## Elastic constant C13, mean nearest-neighbour distance, elastic constant C33 and minimum optical phonon frequency of crystals of three elements: calculated values

Below, 9 crystals of three elements are listed together with their elastic constant C13, mean nearest-neighbour distance, elastic constant C33 and minimum optical phonon frequency, which were obtained from MEAM calculations in LAMMPS 22 Jul 2025.

```
crystal    structure  C13 (GPa)  mean nearest-neighbour distance (Å)  C33 (GPa)  min. optical phonon at Γ (cm⁻¹)
MnCoNi2          R3m         93                                2.418      350.0                            57.97
MnCoNi6         R-3m         94                                2.423      363.6                            86.63
FeCoNi2          R3m         99                                2.424      368.4                            94.26
Al5Co4Ni        P4/m        123                                2.470      233.5                            95.89
MnFeNi2        I-4m2        134                                2.525      225.4                           183.49
FeCo8Ni3       P-31m        141                                2.496      347.3                           107.17
Mn3Co3Ni4       P4mm        144                                2.506      243.1                            55.49
FeCoNi          I4mm        148                                2.465      284.9                           130.35
CrFeNi2         P4mm        150                                2.499      224.4                           122.11
```

For CrFeNi2 an elastic constant C13 of 150 GPa was obtained, the highest in the set, and for MnCoNi2 one of 93 GPa, the lowest. A tendency is seen for the elastic constant C13 to rise with the mean nearest-neighbour distance: a larger mean nearest-neighbour distance mostly goes with a higher elastic constant C13. This tendency is not followed by MnFeNi2 and FeCoNi. Although MnFeNi2 has the larger mean nearest-neighbour distance (2.525 Å, compared with 2.465 Å for FeCoNi), its elastic constant C13 of 134 GPa is lower than the 148 GPa of FeCoNi.